## The density and volume per atom of crystals that contain tin

The following table presents calculated values of the density and volume per atom for 19 crystals that contain tin. The calculations were performed in Quantum ESPRESSO 7.5 with PBE. Unlike the other columns, the mean atomic mass is not calculated but is determined by the formula alone.

| crystal | mean atomic mass (u) | density (g/cm³) | volume per atom (Å³) |
|---|---|---|---|
| Si3Ge2Sn (Imm2) | 58 | 4.0 | 23.85 |
| TiGe2SnO6 (R3m) | 41 | 5.1 | 13.34 |
| SiSnSe4 (I-4) | 77 | 4.2 | 30.85 |
| MgSnP2 (P3m1) | 51 | 3.3 | 25.67 |
| Cu3Sn (P6_3/mmc) | 77 | 8.8 | 14.59 |
| Sr2TiSnO6 (R-3m) | 44 | 5.6 | 13.03 |
| BaAl2SnO6 (P4/mmm) | 41 | 6.1 | 11.05 |
| Zr2SnN4 (Imma) | 51 | 6.2 | 13.78 |
| Ba3SnS4 (Pm-3m) | 82 | 4.4 | 31.36 |
| Si6GeSn (P3m1) | 45 | 3.3 | 22.51 |
| Si4GeSnC4 (Imm2) | 35 | 4.5 | 13.09 |
| SrAl2SnO6 (P4/mmm) | 36 | 5.6 | 10.62 |
| HfSn3O8 (Immm) | 55 | 7.2 | 12.69 |
| VCo2Sn (Heusler) | 72 | 8.8 | 13.61 |
| Sr2TaSnO6 (P4/mmm) | 57 | 6.6 | 14.27 |
| HfSiGeSnO8 (P-1) | 44 | 6.8 | 10.73 |
| Ge3Sn (P-4m2) | 84 | 5.2 | 26.87 |
| Sn3PbTe4 (Pm-3m) | 134 | 6.6 | 33.52 |
| Ge3Sn5 (P-43m) | 101 | 5.3 | 31.53 |

The volume per atom ranges from 10.62 Å³ for SrAl2SnO6 to 33.52 Å³ for Sn3PbTe4. In most cases, a higher mean atomic mass is accompanied by a larger volume per atom. VCo2Sn departs from this tendency: its mean atomic mass is higher than that of MgSnP2 (72 u against 51 u), yet its volume per atom is smaller (13.61 Å³ against 25.67 Å³).